Below are outward shift of the neighbours, defect formation energy and maximum shift of a host atom of 18 point defects in crystals that contain germanium. All values were calculated with PET-OMat-S in UPET 0.3.1.

| crystal | crystal structure | defect | mean outward shift of neighbours (Å) | defect formation energy (eV) | max. shift of a host atom (Å) |
|---|---|---|---|---|---|
| Ge4SN4O | Cm | N vacancy (site 2 of 2), cell of 29 atoms | -0.07 | 2.422 | 0.212 |
| TiPdGe | P-62m | Ti vacancy, cell of 26 atoms | 0.00 | 2.031 | 0.531 |
| Si5Ge4Sn3 | P3m1 | Si-on-Ge antisite (site 2 of 4), cell of 36 atoms | -0.05 | 0.112 | 0.052 |
| ThGeSe | I4/mmm | Ge-on-Se antisite, cell of 30 atoms | -0.04 | 2.893 | 0.080 |
| Mg2GeSnO6 | R3 | Mg vacancy (site 2 of 2), cell of 39 atoms | 0.14 | 8.499 | 0.270 |
| GeSnO4 | Cmmm | Ge vacancy, cell of 23 atoms | 0.15 | 10.965 | 0.257 |
| Si5Ge3 | Amm2 | Ge vacancy (site 2 of 2), cell of 31 atoms | -0.63 | 2.814 | 2.164 |
| Si4Ge5Sn | R3m | Ge vacancy (site 4 of 5), cell of 29 atoms | -0.63 | 2.525 | 2.171 |
| Si2GeC | P3m1 | Si-on-Ge antisite (site 1 of 2), cell of 32 atoms | -0.04 | -0.322 | 0.063 |
| Ge3C | P3m1 | Ge-on-C antisite (site 1 of 2), cell of 32 atoms | 0.25 | 0.933 | 0.464 |
| Si6Ge | R3m | Si-on-Ge antisite (site 2 of 2), cell of 42 atoms | -0.04 | -0.016 | 0.040 |
| SiGeSn2O8 | I-4 | Sn vacancy (8-fold site), cell of 23 atoms | 0.09 | 10.440 | 0.388 |
| Cd2SiGeAs4 | I-4 | As-on-Cd antisite (site 1 of 2), cell of 32 atoms | -0.03 | 1.473 | 0.049 |
| Si4Ge3Sn2C3 | P3m1 | Sn-on-Si antisite (site 1 of 4), cell of 36 atoms | 0.20 | 0.953 | 0.204 |
| ScGeBiTe4 | – | Te vacancy (next to 3 Ge and 3 Sc), sheet, cell of 27 atoms | -0.11 | 2.305 | 0.838 |
| Ge5SnN8 | Pm | Sn-on-Ge antisite (site 2 of 5), cell of 28 atoms | 0.14 | 1.419 | 0.236 |
| Si3Ge3N8 | Imm2 | N vacancy (site 1 of 4), cell of 27 atoms | 0.01 | 3.081 | 0.151 |
| SiGeO4 | P2_1/c | Si-on-Ge antisite, cell of 36 atoms | -0.08 | -2.888 | 0.089 |

Here the outward shift of the neighbours says little about the defect formation energy. The 3 crystals that contain carbon have a mean outward shift of the neighbours of 0.14 Å, the others one of -0.08 Å. The defects are neutral. Their energies refer to atoms exchanged with the pure elements.